Computed minimum direct gap, ionisation energy and electron affinity for films that contain sulfur

This report covers 7 films that contain sulfur. Their minimum direct gap, ionisation energy and electron affinity were obtained from PBE calculations carried out in GPAW 26.7.0 and are given in the following table. Structural relaxation had been carried out in advance with r2SCAN, and the resulting geometries were used as given.

```
crystal         crystal structure    film  minimum direct gap (eV)  ionisation energy (eV)  electron affinity (eV)
Zn2BeSeS2(010)               Imm2  11.1 Å                     2.67                     5.8                     3.2
MgPbS2(010)                  Pmmn  11.4 Å                     1.98                     4.7                     3.1
ZnS(001)                 P4_2/mnm   3.8 Å                     3.54                     6.4                     3.0
MgS(001)                rock salt  15.5 Å                     3.10                     5.5                     2.6
NaYS2(11-20)                 R-3m   3.9 Å                     3.12                     5.6                     2.5
BaS(11-20)              NiAs type   8.7 Å                     2.12                     4.1                     2.0
K2S(111)             antifluorite   8.5 Å                     1.94                     3.1                     1.2
```

In general, the higher the ionisation energy, the larger the minimum direct gap, with some exceptions. This does not hold for Zn2BeSeS2(010) and MgS(001). The ionisation energy is 5.8 eV for Zn2BeSeS2(010) and 5.5 eV for MgS(001), while the minimum direct gap is 2.67 eV and 3.10 eV, so the minimum direct gap of Zn2BeSeS2(010) is smaller. Of the crystals in the table, ZnS(001) has the highest ionisation energy, at 6.4 eV, and K2S(111) the lowest, at 3.1 eV.